**Project table of crystals of space group P2_1 with bulk modulus and maximum zone-centre phonon frequency without LO shift**

For this entry we calculated the bulk modulus and maximum zone-centre phonon frequency without LO shift of 8 crystals of space group P2_1, using MACE-MPA-0 as implemented in MACE. The mean atomic mass is not a calculated result. It follows directly from the formula.

| crystal | bulk modulus (GPa) | mean atomic mass (u) | max. phonon at Γ, no LO shift (cm⁻¹) |
|---|---|---|---|
| SiCO4 | 58.08 | 17 | 1208 |
| Fe2BSb | 107.87 | 61 | 591 |
| Ru2SiC | 150.12 | 61 | 515 |
| Ge4SnC | 68.73 | 70 | 472 |
| FePtSiGe | 111.96 | 88 | 377 |
| NiPdSi2 | 161.68 | 55 | 323 |
| CoPdGe2 | 95.62 | 78 | 244 |
| Ge4SnPb | 49.49 | 103 | 221 |

There is a rough trend in the table: a higher mean atomic mass mostly comes with a lower maximum zone-centre phonon frequency without LO shift. An exception to watch for is Ge4SnC. Its mean atomic mass of 70 u is above the 55 u of NiPdSi2, and still its maximum zone-centre phonon frequency without LO shift (472 cm⁻¹) is higher than that of NiPdSi2 (323 cm⁻¹). No crystal in the table has a maximum zone-centre phonon frequency without LO shift above that of SiCO4 (1208 cm⁻¹) or below that of Ge4SnPb (221 cm⁻¹). The mean maximum zone-centre phonon frequency without LO shift is 732 cm⁻¹ among the 3 crystals that contain carbon and 351 cm⁻¹ among the rest.